## Onset of strong absorption, median optical transition energy and refractive index at 589 nm across crystals of space group Amm2

All values in the following table come from r2SCAN (shifted to the G0W0@r2SCAN gap) calculations in VASP and give the onset of strong absorption, median optical transition energy and refractive index at 589 nm of 6 crystals of space group Amm2.

| crystal | onset of absorption above 10 per μm (eV) | median optical transition energy (eV) | refractive index at 589 nm |
|---|---|---|---|
| TlSbF8 | 6.49 | 13.74 | 1.53 |
| Li8GeSnO8 | 6.36 | 12.69 | 1.65 |
| TaTlF8 | 6.30 | 13.18 | 1.60 |
| NbTlF8 | 6.21 | 12.22 | 1.63 |
| VTlF8 | 5.67 | 9.27 | 1.70 |
| Mg4GaInAg2S8 | 4.33 | 7.96 | 2.21 |

Mg4GaInAg2S8 shows the highest refractive index at 589 nm in this set, 2.21, and TlSbF8 the lowest, 1.53. Crystals with a higher refractive index at 589 nm mostly have a lower median optical transition energy, although the trend is not strict. One exception to this is Li8GeSnO8, which has a higher refractive index at 589 nm than NbTlF8 (1.65 against 1.63), yet its median optical transition energy of 12.69 eV is higher than the 12.22 eV of NbTlF8. The series VTlF8 1.70, NbTlF8 1.63, TaTlF8 1.60 replaces one element by the next heavier one in its group, and the refractive index at 589 nm decreases each time.